## Results of a calculation of volume per atom, longitudinal speed of sound and transverse speed of sound for crystals that contain molybdenum

In a series of LAMMPS 22 Jul 2025 calculations with EAM, the volume per atom, longitudinal speed of sound and transverse speed of sound were determined for 8 crystals that contain molybdenum, and the table summarizes the outcome.

| crystal | volume per atom (Å³) | longitudinal speed of sound (km/s) | transverse speed of sound (km/s) |
|---|---|---|---|
| TiMo3 (P4/mmm) | 15.9 | 6.391 | 3.45 |
| TiMo8 (I4/mmm) | 15.8 | 6.396 | 3.45 |
| AlPtMo6 (P-4m2) | 16.2 | 6.017 | 3.18 |
| WMo (CsCl type) | 15.9 | 5.723 | 3.07 |
| AgMo3 (P2/m) | 16.4 | 5.508 | 2.97 |
| PtMo3 (Pm-3n) | 16.0 | 5.667 | 2.91 |
| Ta2Mo3 (R-3m) | 16.5 | 5.260 | 2.74 |
| Ta2Mo (Fmmm) | 17.1 | 4.677 | 2.34 |

The longitudinal speed of sound and the volume per atom broadly move in opposite directions, so that crystals whose longitudinal speed of sound is higher usually have a smaller volume per atom. Not all crystals follow the trend, as AlPtMo6 and WMo show. The longitudinal speed of sound is higher for AlPtMo6 (6.017 km/s versus 5.723 km/s), but the volume per atom of AlPtMo6, 16.2 Å³, is larger than that of WMo, 15.9 Å³. The volume per atom spans a range from 15.8 Å³ for TiMo8 up to 17.1 Å³ for Ta2Mo.